**Computed minimum direct gap and effective electron mass for crystals with the rock-salt structure**

We computed the minimum direct gap and effective electron mass of 7 crystals with the rock-salt structure at the TASK level in GPAW, and the table gathers the values. Structural relaxation was carried out separately, with PBEsol, ahead of these calculations. The mean atomic mass is not produced by the calculations but is fixed by the formula.

```
crystal,minimum direct gap (eV),mean atomic mass (u),electron mass (mₑ)
LiF,12.9,12.97,0.90
NaF,10.4,20.99,0.62
KF,10.1,29.05,0.56
RbF,9.4,52.23,0.51
CsF,8.0,75.95,0.59
SrS,4.4,59.84,0.42
PbS,1.3,119.63,0.21
```

Crystals with a larger minimum direct gap mostly show a lower mean atomic mass, although not every pair need follow this. The trend does not hold for CsF and SrS. Although the minimum direct gap of CsF is larger (8.0 eV versus 4.4 eV), its mean atomic mass (75.95 u) is higher than that of SrS (59.84 u). For LiF 12.9 eV, NaF 10.4 eV, KF 10.1 eV, RbF 9.4 eV, CsF 8.0 eV, which differ only in one element taken further down the same group, each step brings a decrease in the minimum direct gap. Of all the entries, LiF reaches the largest minimum direct gap (12.9 eV), while PbS has the smallest minimum direct gap (1.3 eV).